Calculated band gaps of crystals that contain bismuth

Listed below are the band gaps of 8 crystals that contain bismuth, as calculated with TPSS in VASP. Before these calculations, the crystal structures had been relaxed with r2SCAN+rVV10. The column for mean atomic mass comes straight from the formula of each crystal, not from the calculations.

| crystal | band gap (eV) | mean atomic mass (u) |
|---|---|---|
| SnBiBr (P3m1) | 0.00 | 136 |
| GeBiSbTe4 (R3m) | 0.54 | 131 |
| Ge3Bi2Te4Se2 (R3m) | 0.00 | 119 |
| GeBi2Se4 (R3m) | 0.26 | 115 |
| TaPb2BiO6 (Pmm2) | 1.40 | 90 |
| TaSn2BiO6 (Pmm2) | 1.60 | 72 |
| Sr2TaBiO6 (Pmm2) | 1.90 | 66 |
| Ca2TaBiO6 (Pmm2) | 1.71 | 57 |

For the crystals that contain tantalum, 4 in number, the mean band gap is 1.65 eV. The rest come to 0.20 eV. Across the table, a lower mean atomic mass is mostly found in crystals whose band gap is larger. Against this tendency, GeBiSbTe4 has a larger band gap than Ge3Bi2Te4Se2 (0.54 eV against 0.00 eV) but a higher mean atomic mass (131 u against 119 u).